## Calculated density and mean nearest-neighbour distance of crystals that contain tantalum

For 10 crystals that contain tantalum, the density and mean nearest-neighbour distance were calculated with PET-MAD-S 1.6 using UPET 0.3.1, and the results are given in the following table. Unlike the other columns, the mean atomic mass was taken from the formula rather than calculated.

| crystal | structure | density (g/cm³) | mean nearest-neighbour distance (Å) | mean atomic mass (u) |
|---|---|---|---|---|
| Ta2W2Mo | Fmm2 | 16.442 | 2.744 | 165 |
| TaMo2 | I4/mmm | 12.565 | 2.743 | 124 |
| Ta3NbRu4 | I4/mmm | 13.644 | 2.715 | 130 |
| Ti3TaSi3Ge | Pmm2 | 6.609 | 2.581 | 60 |
| TaFeP | Pnma | 11.874 | 2.350 | 89 |
| Zr2TaC3 | I4/mmm | 8.928 | 2.268 | 67 |
| HfTaCN | P3m1 | 14.100 | 2.229 | 96 |
| TaNbN2 | P-6m2 | 11.787 | 2.204 | 75 |
| TaNb2N3 | Immm | 10.421 | 2.154 | 68 |
| TaNbO5 | Pm | 6.085 | 1.917 | 51 |

The highest density in the table was that of Ta2W2Mo (16.442 g/cm³), and the lowest was that of TaNbO5 (6.085 g/cm³). The density and the mean atomic mass generally rose together: a higher density mostly went with a higher mean atomic mass.

This tendency did not hold for HfTaCN and TaMo2. Although HfTaCN had the higher density (14.100 g/cm³ against 12.565 g/cm³), its mean atomic mass of 96 u was lower than the 124 u of TaMo2. The heavier atoms of TaMo2 did not make it denser than HfTaCN, because its volume per atom of 16.424 Å³ exceeded the 11.348 Å³ of HfTaCN by enough to outweigh the extra mass.